The table below lists the maximum shift of a host atom and defect formation energy of 11 point defects in crystals that contain cadmium. All values were calculated with SevenNet-l3i5 in SevenNet 0.13.0.

```
crystal	crystal structure	defect	max. shift of a host atom (Å)	defect formation energy (eV)
MgCdS2	P3m1	O interstitial, cell of 37 atoms	0.60	-0.49
Ti2CdPb	I4/mmm	Ti-on-Cd antisite, cell of 32 atoms	0.07	0.06
AlInCdO4	R3m	Al-on-In antisite, cell of 28 atoms	0.20	-2.58
MgGa4CdO8	F-43m	Cd-on-Ga antisite, cell of 28 atoms	0.28	3.73
CdO	wurtzite	O interstitial, −1% biaxial strain in the (0001) plane, cell of 37 atoms	0.87	3.46
CrAl3Cd2S8	R-3m	N interstitial, cell of 29 atoms	0.63	2.43
LiZn3CdPt3	P-4m2	Zn vacancy (next to 2 Cd, 2 Li, 6 Pt and 2 Zn), cell of 31 atoms	0.30	1.60
MgZn3CdSe5	Imm2	Cd-on-Zn antisite (site 2 of 3), cell of 30 atoms	0.17	0.21
MgCd3Se4	R-3m	Mg interstitial, cell of 33 atoms	0.90	0.16
CdTe	zinc blende	Te interstitial, cell of 33 atoms	1.44	2.29
MgCd4O5	Immm	F interstitial, cell of 31 atoms	0.64	-0.54
```

At the upper end of the maximum shift of a host atom values is the Te interstitial in CdTe, with 1.44 Å. At the lower end is the Ti-on-Cd antisite in Ti2CdPb, with 0.07 Å. Knowing the defect formation energy of a crystal in this table says little about its maximum shift of a host atom. Defect energies are for neutral defects, with atoms exchanged with the pure elements.